## Band gap, electron affinity and ionisation energy across a set of single layers that contain sulfur

Here we look at 6 single layers that contain sulfur. For each one, the table gives the band gap, electron affinity and ionisation energy, calculated with vdW-DF2 using SIESTA. These calculations did not relax the structures themselves. The structures had already been relaxed with PBEsol.

```
crystal   band gap (eV)  electron affinity (eV)  ionisation energy (eV)
Zr3HfS12           1.19                    5.07                   6.256
ZrHf3S12           1.18                    5.05                   6.238
ZrS3               1.21                    5.05                   6.253
ZrHfS6             1.19                    5.04                   6.229
HfS3               1.19                    5.02                   6.210
As2S3              1.96                    3.86                   5.824
```

There is a tendency in the table: where the ionisation energy is higher, the electron affinity is usually larger as well. It is a tendency, not a strict law, so some crystals may not follow it. Among these crystals, the electron affinity is largest for Zr3HfS12, where it reaches 5.07 eV. It is smallest for As2S3, at 3.86 eV.